# Results for crystals that contain germanium: formation energy, density and volume per atom

We calculate formation energy, density and volume per atom for 9 crystals that contain germanium with PBE+D3(BJ), running GPAW, and list the results below. The mean atomic mass follows from the formula of each crystal and is no output of the calculations. The calculations say nothing about whether all these crystals can be made. Some exist only on paper.

| crystal | structure | mean atomic mass (u) | formation energy (eV/atom) | density (g/cm³) | volume per atom (Å³) |
|---|---|---|---|---|---|
| CdGeI6 | P312 | 118.31 | −0.5977 | 5.3 | 36.78 |
| GeSnAs2 | P3m1 | 85.30 | 0.0825 | 4.8 | 29.31 |
| PtGeSe2S2 | P3m1 | 81.63 | −0.3058 | 6.7 | 20.09 |
| GePbAs2 | Cm | 107.42 | 0.1242 | 7.1 | 25.27 |
| ZrGeSeS3 | P3m1 | 56.50 | −0.9126 | 4.4 | 21.15 |
| GeSnSe2S2 | P2_1/m | 68.90 | −0.3317 | 5.1 | 22.35 |
| TiGeSeS3 | P3m1 | 49.27 | −0.8210 | 4.2 | 19.58 |
| HfGeSeS3 | P3m1 | 71.05 | −0.9154 | 5.6 | 21.20 |
| Ge4TeSe3S4 | P3m1 | 65.27 | −0.2251 | 5.1 | 21.15 |

The table shows the volume per atom mostly following the mean atomic mass: higher mean atomic mass, larger volume per atom. Not every pair follows the pattern. For PtGeSe2S2 and GeSnSe2S2, the mean atomic masses are 81.63 u and 68.90 u, so PtGeSe2S2 has the higher mean atomic mass, yet the volumes per atom are 20.09 Å³ and 22.35 Å³, and the volume per atom of PtGeSe2S2 is the smaller one. The volume per atom climbs steadily down the group: TiGeSeS3 19.58 Å³, ZrGeSeS3 21.15 Å³, HfGeSeS3 21.20 Å³. Only one element differs between neighbours.